Below are the minimum direct gaps of 8 crystals of space group Cm that contain antimony. They were calculated, not measured. The method was LAK, and the program was VASP 6.6.1. Before these calculations, all structures were relaxed with PBEsol. The mean atomic mass is not a result of the calculations. It follows from the formula.

| crystal | minimum direct gap (eV) | mean atomic mass (u) |
|---|---|---|
| AlGa6SbAs6 | 1.146 | 72.62 |
| K4AgAuSbP | 1.562 | 76.75 |
| AlIn4Sb2P3 | 0.614 | 82.27 |
| Al4BiSb3 | 1.218 | 85.27 |
| Al2GaInSb4 | 1.022 | 90.69 |
| GaIn2Sb3 | 0.288 | 110.77 |
| Bi2Sb2Te3S3 | 0.888 | 114.05 |
| BiSbTe2Se | 0.377 | 132.98 |

Crystals with a larger minimum direct gap mostly have a lower mean atomic mass. Compare Al2GaInSb4 with AlIn4Sb2P3. Al2GaInSb4 has the larger minimum direct gap of the two, 1.022 eV against 0.614 eV. Its mean atomic mass is still higher, 90.69 u against 82.27 u. This pair is an exception. The mean minimum direct gap is 0.641 eV for the 3 crystals that contain indium. For the rest it is 1.038 eV. No crystal in the table exceeds the minimum direct gap of K4AgAuSbP, which is 1.562 eV. None falls below that of GaIn2Sb3, which is 0.288 eV.